Computed shear modulus, volume per atom and formation energy for crystals of space group C2/m

We calculated the shear modulus, volume per atom and formation energy of 15 crystals of space group C2/m using MACE-MPA-0 as implemented in MACE, and the results are collected in the following table.

| crystal | shear modulus (GPa) | volume per atom (Å³) | formation energy (eV/atom) |
|---|---|---|---|
| ZrTi2MoSi4 | 57 | 16.0 | -0.5514 |
| BaAu2PbO4 | 14 | 20.1 | -1.1749 |
| Nb3W4 | 97 | 16.9 | -0.0568 |
| TaW5N6 | 205 | 10.1 | -0.3489 |
| Ge2N2O | 100 | 10.7 | -0.5055 |
| Li2YScS4 | 29 | 19.3 | -1.8088 |
| Ni8Pd3Pt | 83 | 12.6 | 0.0198 |
| Co4IrSi10 | 54 | 13.5 | -0.4845 |
| Ta2Nb3C5 | 195 | 11.3 | -0.5866 |
| TaNbSe5 | 18 | 28.3 | -0.4346 |
| SnPb4Te4S | 21 | 33.2 | -0.4181 |
| Ba2YCu5S6 | 29 | 20.7 | -1.1074 |
| Zr4Cr3N7 | 106 | 10.7 | -1.1308 |
| Al2Ga3Fe5 | 47 | 12.7 | -0.1612 |
| NbW2Mo3 | 119 | 16.2 | -0.0560 |

The shear modulus is highest for TaW5N6 (205 GPa) and lowest for BaAu2PbO4 (14 GPa). In general, a higher shear modulus goes along with a smaller volume per atom in this set. For Nb3W4 and Al2Ga3Fe5 the tendency does not hold. With 97 GPa, the shear modulus of Nb3W4 is higher than the 47 GPa of Al2Ga3Fe5, yet its volume per atom, 16.9 Å³, is larger than 12.7 Å³. The 3 crystals that contain tungsten have a mean shear modulus of 140 GPa, while the remaining ones average 63 GPa. The present calculations say nothing about whether all of these crystals can be made, and some have so far been described only on paper.